## Values of density of states near the Fermi level and Fermi velocity for a set of crystals that contain oxygen

Here are 6 crystals that contain oxygen with their density of states near the Fermi level and Fermi velocity, calculated with LDA+U using GPAW 26.7.0. These calculations start from structures that had already been relaxed with PBEsol. Only the mean atomic mass is not a result of the calculations, since it follows from the formula.

```
crystal  structure  mean atomic mass (u)  DOS within 0.2 eV of the Fermi level (states/eV per atom)  mean Fermi velocity (×10⁵ m/s)
CoO      rock salt                    37                                                      1.716                            0.95
GaCuO2         R3m                    41                                                      0.291                            1.85
ZnHgSeO       P3m1                    90                                                      0.320                            2.77
CuO       P4_2/mmc                    40                                                      0.501                            3.43
FeO      rock salt                    36                                                      0.540                            3.77
CoHgSeO       P3m1                    89                                                      0.439                            5.36
```

CoHgSeO has the highest Fermi velocity in the table, at 5.36 ×10⁵ m/s, and CoO the lowest, at 0.95 ×10⁵ m/s. As far as this table goes, knowing the mean atomic mass tells you little about the Fermi velocity.